Computed surface energy, band gap and electron affinity for a set of films that contain zinc

For 7 films that contain zinc we collect here the surface energy, band gap and electron affinity, obtained from calculations with HSE06 in VASP.

| crystal | crystal structure | film | surface energy (J/m²) | band gap (eV) | electron affinity (eV) |
|---|---|---|---|---|---|
| ZnGeO3(001) | Pnma | 10.0 Å | 1.22 | 3.158 | 4.9 |
| Y2ZnNiO6(11-20) | R-3 | 10.9 Å | 1.13 | 2.034 | 5.3 |
| MgZn2P2(11-20) | P-3m1 | 3.9 Å | 0.70 | 2.175 | 3.3 |
| MgZn3Cd2S6(10-10) | P31m | 11.7 Å | 0.35 | 3.364 | 3.5 |
| Zn3HgS4(11-20) | P3m1 | 9.6 Å | 0.31 | 2.679 | 3.8 |
| ZnInAgTe3(010) | Cm | 8.9 Å | 0.23 | 2.035 | 3.6 |
| Zn2Cd3Te3S2(11-20) | R3m | 8.5 Å | 0.15 | 2.362 | 3.6 |

The band gap is largest for MgZn3Cd2S6(10-10) (3.364 eV) and smallest for Y2ZnNiO6(11-20) (2.034 eV). The band gap does not follow the electron affinity in any recognisable way across this set. If we separate out the 3 crystals that contain sulfur, their mean band gap comes to 2.802 eV, while the rest average 2.350 eV.